# Densities across crystals that contain cobalt

Using SevenNet 0.13.0 with SevenNet-0, we calculated the densities of 15 crystals that contain cobalt. The table summarises these values. Unlike the other columns, the mean atomic mass needs no calculation of the crystal. The formula fixes it.

| crystal | structure | density (g/cm³) | mean atomic mass (u) |
|---|---|---|---|
| Co2PtIr | I-4m2 | 16.046 | 126.29 |
| FeCo | C2/m | 8.317 | 57.39 |
| CoNiO2 | R-3m | 6.237 | 37.41 |
| Co3PdIr | P2/m | 12.486 | 95.09 |
| Sr2CoNiO5 | P4/mmm | 5.386 | 41.43 |
| Co2Pd4Si3 | Amm2 | 8.737 | 69.76 |
| Fe2Co3Ag3 | P4mm | 9.351 | 76.51 |
| Ca2CoReO6 | I4/m | 5.841 | 42.13 |
| Fe2Co3Pt3 | P-4m2 | 13.856 | 109.22 |
| Co3Rh | P-6m2 | 9.884 | 69.93 |
| Co2Rh | P-3m1 | 10.098 | 73.59 |
| Co3Pd | Cu3Au type | 9.714 | 70.80 |
| MnFeCo9Pt | P3m1 | 10.192 | 69.69 |
| Sr2CoReO6 | I4/m | 6.741 | 51.64 |
| CoRu5 | P-6m2 | 11.646 | 94.05 |

The highest density in the table belongs to Co2PtIr (16.046 g/cm³). The lowest density belongs to Sr2CoNiO5 (5.386 g/cm³). There is a general tendency for the mean atomic mass to be higher in crystals whose density is higher. Compare MnFeCo9Pt with Fe2Co3Ag3. Although the density of MnFeCo9Pt (10.192 g/cm³) is higher than that of Fe2Co3Ag3 (9.351 g/cm³), the mean atomic mass of MnFeCo9Pt (69.69 u) is lower than that of Fe2Co3Ag3 (76.51 u). The atoms of Fe2Co3Ag3 are heavier than those of MnFeCo9Pt, yet Fe2Co3Ag3 is the less dense crystal. This is because its volume per atom, 13.6 Å³, exceeds that of MnFeCo9Pt, 11.4 Å³, by enough to outweigh the heavier atoms. Calculations of this kind do not tell us whether all of these crystals can actually be made. Some of them exist only on paper.